Calculated density of states near the Fermi level, mean nearest-neighbour distance, density and Fermi velocity for elemental crystals

I ran 7 elemental crystals through the unnamed code at the HISS level. The table gives their density of states near the Fermi level, mean nearest-neighbour distance, density and Fermi velocity.

| crystal | DOS within 0.2 eV of the Fermi level (states/eV per atom) | mean nearest-neighbour distance (Å) | density (g/cm³) | mean Fermi velocity (×10⁵ m/s) |
|---|---|---|---|---|
| Ir (I4/mmm) | 0.542 | 2.62 | 22.33 | 12.35 |
| Rh (I4/mmm) | 0.712 | 2.62 | 12.48 | 10.29 |
| Pt (I4/mmm) | 0.810 | 2.70 | 21.40 | 8.73 |
| Ru (hcp) | 0.604 | 2.61 | 12.90 | 8.50 |
| Nb (bcc) | 1.215 | 2.85 | 8.64 | 6.74 |
| Nb (hcp) | 1.023 | 2.86 | 8.40 | 5.77 |
| Ti (hcp) | 0.508 | 2.86 | 4.65 | 4.55 |

- If you sort by Fermi velocity, the density mostly rises along with it. A higher Fermi velocity tends to mean a higher density.
- Compare Rh with Pt. Rh has a higher Fermi velocity (10.29 ×10⁵ m/s against 8.73 ×10⁵ m/s). Its density, though, is lower: 12.48 g/cm³ against 21.40 g/cm³.
- For Fermi velocity, Ir is at the top with 12.35 ×10⁵ m/s. Ti is at the bottom with 4.55 ×10⁵ m/s.